Below are the elastic constant C33, elastic constant C11 and band gap of 7 crystals of the CdI2 type, obtained from LDA calculations in CP2K 2026.2.

| crystal | C33 (GPa) | C11 (GPa) | band gap (eV) |
|---|---|---|---|
| VI2 | 24 | 70.3 | 0.696 |
| VBr2 | 31 | 82.2 | 0.788 |
| SnSe2 | 30 | 114.0 | 0.165 |
| TiSe2 | 58 | 128.3 | 0.000 |
| ZrS2 | 55 | 152.5 | 0.435 |
| VSe2 | 43 | 168.3 | 0.000 |
| Al2Co | 306 | 208.9 | 0.000 |

Crystals that contain selenium, 3 in number, average 0.055 eV in band gap, while the remainder average 0.480 eV. Crystals with a higher elastic constant C11 tend to have a smaller band gap. Compared with VI2, VBr2 has a higher elastic constant C11 (82.2 GPa against 70.3 GPa) but a larger band gap (0.788 eV against 0.696 eV), contrary to the trend. Band gaps from LDA usually lie below experiment.